### Sheets that contain bromine: calculated ionisation energy and minimum direct gap

Using GPAW, we computed the ionisation energy and minimum direct gap of 8 sheets that contain bromine at the HSE06@PBE level. The results are listed in the table. Prior to these calculations, the crystal structures were relaxed with rev-vdW-DF2.

| crystal | form | ionisation energy (eV) | minimum direct gap (eV) |
|---|---|---|---|
| PbBrF | 2 layers | 7.760 | 3.704 |
| WMoBr4O4 | single layer | 7.596 | 2.295 |
| PbBr2 | 2 layers | 7.541 | 3.600 |
| WBr2O2 | single layer | 7.533 | 2.009 |
| GaSBr | single layer | 6.962 | 2.392 |
| Ge2PBr | single layer | 5.728 | 1.751 |
| Sn2AsBr | single layer | 5.324 | 1.333 |
| InBr | 3 layers | 4.760 | 2.072 |

The highest ionisation energy in the table belongs to PbBrF (7.760 eV) and the lowest ionisation energy to InBr (4.760 eV). In general, the ionisation energy increases with the minimum direct gap, so that a larger minimum direct gap mostly goes along with a higher ionisation energy. For InBr and Ge2PBr the trend is reversed: InBr has the larger minimum direct gap of the two (2.072 eV against 1.751 eV), while its ionisation energy is lower (4.760 eV against 5.728 eV).